Here we compare 9 films that contain nitrogen. For each, the table gives the mean nearest-neighbour distance and surface energy. These were calculated with PET-OMAD-S, using UPET.

```
crystal,crystal structure,film,mean nearest-neighbour distance (Å),surface energy (J/m²)
NbCrN(100),P4/nmm,6.0 Å,1.99,3.0
Ta3CN2(010),Amm2,13.7 Å,2.06,3.2
Zr2HfN3(10-10),P-3m1,11.2 Å,2.16,2.8
Zr2HfCN2(010),Imm2,9.1 Å,2.21,1.5
GaAlN2(100),Pmn2_1,7.9 Å,1.86,2.1
YSc2InN4(100),I-4m2,6.9 Å,2.22,1.1
ScInN2(11-20),R-3m,11.5 Å,2.18,2.2
ZrHfN2(100),Pmmn,6.3 Å,2.12,2.5
In4As3N(11-20),R3m,10.2 Å,2.44,0.3
```

Crystals with a larger mean nearest-neighbour distance mostly have a lower surface energy. This is a tendency, not a strict rule. Zr2HfN3(10-10) and GaAlN2(100) do not fit the tendency. Zr2HfN3(10-10) has a larger mean nearest-neighbour distance (2.16 Å, against 1.86 Å for GaAlN2(100)). Its surface energy is higher all the same (2.8 J/m², against 2.1 J/m²).